Using MACE with MACE-MPA-0, we computed the formation energy, transverse speed of sound, longitudinal speed of sound and density of 14 crystals that contain oxygen, and the table reports the results.

| crystal | structure | formation energy (eV/atom) | transverse speed of sound (km/s) | longitudinal speed of sound (km/s) | density (g/cm³) |
|---|---|---|---|---|---|
| Cd4S3O | Pm-3m | −0.544 | 2.3 | 4.521 | 6.1 |
| In4PIO4 | C2/m | −1.081 | 1.9 | 4.043 | 5.8 |
| CaSeO4 | Cmcm | −1.818 | 2.8 | 5.189 | 3.4 |
| Mg2ZnCuO4 | P4mm | −1.903 | 3.5 | 6.933 | 5.1 |
| ScIn3O6 | R3 | −2.195 | 3.2 | 6.239 | 6.2 |
| Ba3Zn3AsPTeO14 | P3 | −2.196 | 2.5 | 4.825 | 5.0 |
| KBaNbPbO6 | F-43m | −2.226 | 3.4 | 5.934 | 6.3 |
| YAsO3 | R3m | −2.548 | 2.4 | 5.049 | 3.9 |
| ZrSO | P2_13 | −2.553 | 3.2 | 6.519 | 4.9 |
| Ca2GeO4 | Pbam | −2.596 | 4.0 | 7.157 | 4.2 |
| Sr2HfRuO6 | P4/mmm | −2.708 | 3.4 | 6.277 | 6.8 |
| SrO | zinc blende | −2.720 | 2.0 | 4.587 | 3.8 |
| Sr3Ta2NbO9 | P-3m1 | −2.990 | 3.2 | 6.239 | 7.1 |
| HfNbO4 | Pmn2_1 | −3.020 | 1.9 | 4.902 | 4.5 |

The transverse speed of sound and the longitudinal speed of sound broadly rise together: a higher transverse speed of sound usually goes with a higher longitudinal speed of sound. An example that departs from the trend is Cd4S3O. Its transverse speed of sound of 2.3 km/s lies above the 1.9 km/s of HfNbO4, yet its longitudinal speed of sound is lower: 4.521 km/s against 4.902 km/s.